### Calculated distance to the site's neighbours and change in volume per atom for point defects in crystals that contain antimony

For 13 point defects in crystals that contain antimony, the distance to the site's neighbours and change in volume per atom were calculated at the MACE-MPA-0 level in MACE 0.3.16. The results are tabulated below.

| crystal | crystal structure | defect | mean distance to neighbours (Å) | change in volume (%) |
|---|---|---|---|---|
| AlIn3Sb3As | Pmmm | 16.7% Cd | 3.073 | -0.338 |
| Nb3Sb | P4_2/mmc | 12.5% Pb, −2.4% biaxial strain in the (001) plane | 2.952 | 0.184 |
| Bi3SbSe3 | P2_1/m | As-doped, cell of 28 atoms | 2.910 | 5.362 |
| AlGaIn2Sb4 | Pmm2 | Te-doped, cell of 32 atoms | 2.864 | 0.345 |
| Al4GaSb5 | Imm2 | 20% Te | 2.760 | -0.089 |
| In3Sb2As | P3m1 | Mg-doped, cell of 24 atoms | 2.744 | -0.865 |
| AlSb | wurtzite | 5.56% Ge | 2.718 | 0.015 |
| MnRu2Sb | Heusler | Fe-doped, cell of 32 atoms | 2.690 | -0.137 |
| Al3GaSbAs2P | Pm | Cd-doped, cell of 32 atoms | 2.672 | 1.392 |
| GaInSbP | Pmm2 | As-doped, cell of 32 atoms | 2.605 | -1.361 |
| AlIn3Sb2P2 | Cm | Ga-doped, cell of 32 atoms | 2.564 | 0.354 |
| Al4SbP3 | R3m | Zn-doped, cell of 32 atoms | 2.422 | 0.466 |
| TaSbO5 | Amm2 | V-doped, cell of 28 atoms | 1.943 | -1.881 |

The largest distance to the site's neighbours in the table belonged to AlIn3Sb3As with 16.7% Cd, at 3.073 Å, and the smallest to V-doped TaSbO5, at 1.943 Å. Across these crystals, the distance to the site's neighbours gave no useful indication of the change in volume per atom. Similar distance to the site's neighbours did not mean similar change in volume per atom here: Nb3Sb with 12.5% Pb and As-doped Bi3SbSe3 had 2.952 Å and 2.910 Å, but 0.184 % and 5.362 %.